### Table of band gap, density of states near the Fermi level, mean nearest-neighbour distance and density for crystals that contain aluminium

Below are band gap, density of states near the Fermi level, mean nearest-neighbour distance and density for 16 crystals that contain aluminium. Every value comes from r2SCAN calculations done in VASP 6.6.1.

<table>
<tr><th>crystal</th><th>structure</th><th>band gap (eV)</th><th>DOS within 0.2 eV of the Fermi level (states/eV per atom)</th><th>mean nearest-neighbour distance (Å)</th><th>density (g/cm³)</th></tr>
<tr><td>HfAlPd2</td><td>Heusler</td><td>0.00</td><td>0.547</td><td>2.7617</td><td>10.71</td></tr>
<tr><td>AlAgPbTe4</td><td>I-4</td><td>0.00</td><td>0.088</td><td>2.6966</td><td>5.80</td></tr>
<tr><td>TaNb2Al2W3</td><td>C2</td><td>0.00</td><td>0.951</td><td>2.6045</td><td>12.36</td></tr>
<tr><td>Al4CuPt</td><td>Cmmm</td><td>0.00</td><td>0.310</td><td>2.5239</td><td>6.07</td></tr>
<tr><td>Al3Sb2As4P</td><td>Imm2</td><td>0.00</td><td>0.338</td><td>2.5068</td><td>4.14</td></tr>
<tr><td>Al3CuAg</td><td>P3m1</td><td>0.00</td><td>0.248</td><td>2.5031</td><td>5.22</td></tr>
<tr><td>Ti3Al2Cu2</td><td>I4mm</td><td>0.00</td><td>0.635</td><td>2.6282</td><td>5.21</td></tr>
<tr><td>Li2TiAl</td><td>Heusler</td><td>0.00</td><td>0.557</td><td>2.6755</td><td>2.50</td></tr>
<tr><td>Al3Ni</td><td>Pmmm</td><td>0.00</td><td>0.380</td><td>2.6092</td><td>4.22</td></tr>
<tr><td>AlAg</td><td>WC type</td><td>0.00</td><td>0.210</td><td>2.7813</td><td>6.84</td></tr>
<tr><td>TiNbAl6</td><td>C2/m</td><td>0.00</td><td>0.315</td><td>2.6992</td><td>4.01</td></tr>
<tr><td>AlMo</td><td>Cmme</td><td>0.00</td><td>0.611</td><td>2.6653</td><td>6.58</td></tr>
<tr><td>TiTaAl5Mo</td><td>P4/mmm</td><td>0.00</td><td>0.526</td><td>2.7646</td><td>6.07</td></tr>
<tr><td>Al3Pd4Pb</td><td>R3</td><td>0.00</td><td>0.198</td><td>2.5645</td><td>9.27</td></tr>
<tr><td>CrAl3</td><td>Cu3Au type</td><td>0.00</td><td>0.304</td><td>2.7528</td><td>3.74</td></tr>
<tr><td>Li2AlRh</td><td>F-43m</td><td>0.00</td><td>0.314</td><td>2.5821</td><td>4.50</td></tr>
</table>

The highest density in the table belongs to TaNb2Al2W3 (12.36 g/cm³), the lowest density to Li2TiAl (2.50 g/cm³). Plotted against each other, density and mean nearest-neighbour distance scatter without a clear trend in this set.